The following table gives volume per atom and maximum atomic spin moment for 8 crystals that contain platinum. The values were obtained with PBEsol, as implemented in VASP.

| crystal | volume per atom (Å³) | max. spin moment of an atom (μB) |
|---|---|---|
| MnFePt6 (P4/mmm) | 14.437 | 3.7 |
| MnFePdPt (Pmmm) | 13.507 | 3.4 |
| MnCoPt2 (Pmmm) | 13.325 | 3.3 |
| Fe7Pd6Pt (P4/mmm) | 13.222 | 2.9 |
| Al6Co2NiCuPt2 (Pmm2) | 12.697 | 0.6 |
| Co3Cu4Pt (P3m1) | 11.687 | 1.6 |
| Fe3Co2Pt (Cmmm) | 11.682 | 2.6 |
| Fe2Ni5Pt (Pmm2) | 11.282 | 2.9 |

The maximum atomic spin moment ranges from 0.6 μB for Al6Co2NiCuPt2 to 3.7 μB for MnFePt6. The maximum atomic spin moment and the volume per atom tend to rise together: a larger maximum atomic spin moment usually comes with a larger volume per atom. Fe2Ni5Pt and Al6Co2NiCuPt2 run against this tendency. The maximum atomic spin moment is 2.9 μB for Fe2Ni5Pt and 0.6 μB for Al6Co2NiCuPt2, but the volume per atom of Fe2Ni5Pt, 11.282 Å³, is smaller than that of Al6Co2NiCuPt2, 12.697 Å³. A mean maximum atomic spin moment of 3.5 μB is found for the 3 crystals that contain manganese, against 2.1 μB for the remaining ones.